# The substitution energy and distance to the site's neighbours of selected arsenic-doped crystals, as calculated

The data set covers 8 arsenic-doped crystals. For each of them the substitution energy and distance to the site's neighbours were calculated in SevenNet with SevenNet-l3i5, and the results are listed in the table.

| crystal | crystal structure | defect | substitution energy (eV) | mean distance to neighbours (Å) |
|---|---|---|---|---|
| Ca3SiO5 | R3m | As-doped, cell of 27 atoms | 6.860 | 2.157 |
| AlGa5N6 | R3 | As-doped, cell of 48 atoms | 3.763 | 2.270 |
| Al6Te2Se3S | – | As-doped, sheet, cell of 36 atoms | 1.238 | 2.446 |
| Si4GeSn3 | Cm | As-doped, cell of 32 atoms | 0.452 | 2.537 |
| TiTaSi4 | Amm2 | As-doped, cell of 30 atoms | 0.400 | 2.683 |
| SiGe6 | R-3m | As-doped, cell of 42 atoms | 0.218 | 2.519 |
| SiGe2 | P3m1 | As-doped, +4.5% biaxial strain in the (0001) plane, cell of 24 atoms | 0.025 | 2.572 |
| AlInSbP | R3m | As-doped, cell of 28 atoms | −0.026 | 2.622 |

As a rule, though not without exceptions, the crystals whose substitution energy is higher are those whose distance to the site's neighbours is smaller. Set against As-doped SiGe2, As-doped TiTaSi4 breaks the pattern: with 0.400 eV its substitution energy is higher than the 0.025 eV of As-doped SiGe2, but with 2.683 Å its distance to the site's neighbours is larger than the 2.572 Å of As-doped SiGe2. The distance to the site's neighbours ranges from 2.157 Å for As-doped Ca3SiO5 up to 2.683 Å for As-doped TiTaSi4.

The energies listed for the defects assume that the defects are neutral and that atoms are exchanged with the pure elements.